This table brings together 6 single layers and reports their electron affinity, minimum direct gap and ionisation energy, which we compute with r2SCAN+D3(BJ) in GPAW 26.7.0. All calculations start from structures that PBE had already relaxed.

\begin{tabular}{lrrr}
\hline
crystal & electron affinity (eV) & minimum direct gap (eV) & ionisation energy (eV) \\
\hline
GaIn3Te4 & 4.1 & 1.61 & 5.66 \\
GaInSeS & 4.5 & 1.74 & 6.29 \\
SnO & 2.3 & 3.57 & 5.68 \\
Mg2SnTeSe6 & 4.7 & 1.16 & 5.82 \\
S3Br & 5.1 & 0.30 & 5.45 \\
BrO3 & 7.2 & 1.30 & 8.49 \\
\hline
\end{tabular}

On the whole, the electron affinity falls as the minimum direct gap rises: where the minimum direct gap is larger, the electron affinity is mostly smaller. GaInSeS and GaIn3Te4 run against this trend: GaInSeS has the larger minimum direct gap (1.74 eV against 1.61 eV), yet its electron affinity is larger, 4.5 eV against 4.1 eV.